**Computed net spin moments per atom for crystals that contain strontium**

Take 15 crystals that contain strontium. Their net spin moments per atom, as listed below, were obtained from HSE06 calculations in the unnamed code. All structures had already been relaxed with PBE. The values here were calculated on those structures. The mean atomic mass is given by the composition. The calculations do not produce it.

| crystal | net moment per atom (μB) | mean atomic mass (u) |
|---|---|---|
| SrEuO2 (P4/mmm) | 1.750 | 67.89 |
| SrHfFe2O6 (P4/mmm) | 1.000 | 47.38 |
| Sr3EuSi8 (R32) | 0.583 | 53.29 |
| SrRuO3 (I4/mcm) | 0.400 | 47.34 |
| SrRu2PbO6 (Pmma) | 0.400 | 59.30 |
| SrRu2PbO6 (Pmn2_1) | 0.400 | 59.30 |
| Sr2ZrRuO6 (P4/mmm) | 0.212 | 46.35 |
| SrZrTi2O6 (R32) | 0.200 | 37.06 |
| Sr2NiTeO6 (I4/m) | 0.200 | 45.75 |
| Sr2RuSnO6 (I4/m) | 0.200 | 49.10 |
| Sr2ZrRuO6 (I4/m) | 0.200 | 46.35 |
| Sr2HfRuO6 (I4/m) | 0.200 | 55.08 |
| SrVZnO4 (I4mm) | 0.143 | 38.28 |
| Sr2ZrVO6 (P4/mmm) | 0.100 | 41.34 |
| SrCrO3 (cubic perovskite) | 0.000 | 37.52 |

SrEuO2 has the largest net spin moment per atom here, 1.750 μB. SrCrO3 has the smallest, 0.000 μB. The net spin moment per atom and the mean atomic mass tend to move together. A larger net spin moment per atom usually comes with a higher mean atomic mass. There can be exceptions. Compare SrRuO3 with Sr2HfRuO6. The net spin moment per atom is 0.400 μB for SrRuO3 and 0.200 μB for Sr2HfRuO6. The mean atomic mass is 47.34 u for SrRuO3 and 55.08 u for Sr2HfRuO6. So here the trend breaks, since the mean atomic mass of SrRuO3 is lower.